Crystals that contain tellurium: minimum direct gap and density

This table holds calculated minimum direct gap and density for 15 crystals that contain tellurium. The method was r2SCAN, and the program was VASP 6.6.1. The mean atomic masses are fixed by the formulas and were not calculated. Calculations of this kind do not establish that all of these crystals can be made. Some exist only on paper.

| crystal | minimum direct gap (eV) | density (g/cm³) | mean atomic mass (u) |
|---|---|---|---|
| Cu2HgSiTe4 (I-42m) | 0.32 | 6.42 | 108.27 |
| RuTe2 (Pa-3) | 0.50 | 8.86 | 118.76 |
| SnPbTe2 (P4/nmm) | 0.56 | 7.20 | 145.28 |
| Pb3Te2S (I4/mmm) | 0.58 | 7.79 | 151.48 |
| SnPb3Te4 (P4/mmm) | 0.59 | 7.58 | 156.34 |
| MgCdHgTe3 (P3m1) | 0.68 | 5.72 | 120.02 |
| ZrGeTe4 (Cmc2_1) | 0.70 | 5.95 | 112.38 |
| Pb4Te3Se (C2/m) | 0.99 | 8.01 | 161.32 |
| MgZnCd3Te5 (R3m) | 1.35 | 5.27 | 106.49 |
| ZnCdTe2 (Pmn2_1) | 1.37 | 5.66 | 108.25 |
| CdPbTe2 (P3m1) | 1.63 | 5.84 | 143.70 |
| Zn5Te4Se (I-4) | 1.75 | 5.57 | 91.63 |
| La4TeSO4 (Cmmm) | 2.87 | 6.11 | 77.93 |
| K3TeF (Pm-3m) | 3.12 | 3.02 | 52.78 |
| Li2TiTeO6 (R3) | 3.32 | 4.82 | 28.53 |

Of all entries, Li2TiTeO6 has the largest minimum direct gap (3.32 eV) and Cu2HgSiTe4 the smallest (0.32 eV). A larger minimum direct gap tends to go with a lower density, with some exceptions.

The tendency fails for Pb4Te3Se and Cu2HgSiTe4: minimum direct gap 0.99 eV against 0.32 eV, density 8.01 g/cm³ against 6.42 g/cm³. The crystal with the larger minimum direct gap, Pb4Te3Se, has the higher density. The tendency likewise fails for La4TeSO4 against MgZnCd3Te5: a larger minimum direct gap (2.87 eV against 1.35 eV) goes with a higher density (6.11 g/cm³ against 5.27 g/cm³).